For 11 crystals of two elements we calculated the basal-plane product of resistivity and mean free path and elastic constant C12 with PBE in VASP, and the table collects the results.

| crystal | structure | basal-plane product of resistivity and mean free path (×10⁻¹⁶ Ω m²) | C12 (GPa) |
|---|---|---|---|
| In3Au | P4/mmm | 8.893 | 36 |
| In3Ni | P4/mmm | 9.406 | 49 |
| AuHg | NiAs type | 14.434 | 59 |
| TiAs | NiAs type | 17.549 | 65 |
| PtPb | NiAs type | 9.186 | 75 |
| MnPd | P4/mmm | 14.149 | 84 |
| AlNi | R-3m | 7.764 | 99 |
| TaAs | P-62m | 25.506 | 128 |
| ZrN | NiAs type | 28.251 | 140 |
| TaN | P-62m | 33.794 | 208 |
| TaN | NiAs type | 36.995 | 225 |

If you scan the basal-plane product of resistivity and mean free path column, the top value belongs to TaN (NiAs type) with 36.995 ×10⁻¹⁶ Ω m² and the bottom value to AlNi with 7.764 ×10⁻¹⁶ Ω m². If you sort by basal-plane product of resistivity and mean free path, the elastic constant C12 tends to climb along with it. It is a tendency, not a strict rule. AuHg and AlNi go against the trend. AuHg has the larger basal-plane product of resistivity and mean free path of the two (14.434 ×10⁻¹⁶ Ω m² versus 7.764 ×10⁻¹⁶ Ω m²), but its elastic constant C12 of 59 GPa is lower than the 99 GPa we get for AlNi. Look also at TiAs and MnPd. Here TiAs has the larger basal-plane product of resistivity and mean free path, 17.549 ×10⁻¹⁶ Ω m² against 14.149 ×10⁻¹⁶ Ω m², while its elastic constant C12, at 65 GPa, is lower than that of MnPd, which is 84 GPa. For the 3 crystals that contain nitrogen, the basal-plane product of resistivity and mean free path averages 33.013 ×10⁻¹⁶ Ω m², compared with 13.361 ×10⁻¹⁶ Ω m² for the remaining ones.